**Crystals that contain cadmium: elastic constant C13 and Young's modulus**

For 10 crystals that contain cadmium, the table gives elastic constant C13 and Young's modulus. Everything in it was computed with PBE in VASP.

```
crystal	C13 (GPa)	Young's modulus (GPa)
ZnBeCdS3 (P3m1)	42.31	73.6
MgCd3O4 (P3m1)	81.03	62.1
Zn2CdHgS4 (P3m1)	39.64	58.0
MnCdS2 (P-3m1)	51.50	57.7
Zn2Cd2HgS5 (R3m)	38.96	55.2
ZnCdSe2 (P3m1)	31.90	50.0
Zn3CdTe4 (P3m1)	23.28	48.9
CdSe (P3_221)	27.72	45.4
BaCd2Sb2 (P-3m1)	21.45	43.2
HgCdTe2 (R3m)	22.16	34.7
```

Going up in Young's modulus, the elastic constant C13 mostly goes up as well: a higher Young's modulus tends to come with a higher elastic constant C13. It doesn't hold for ZnBeCdS3 and MgCd3O4. With 73.6 GPa against 62.1 GPa, ZnBeCdS3 has the higher Young's modulus of the two, yet its elastic constant C13 (42.31 GPa) is lower than that of MgCd3O4 (81.03 GPa).

Calculations of this kind can't show whether all of these crystals can be made. A few of them exist only on paper so far.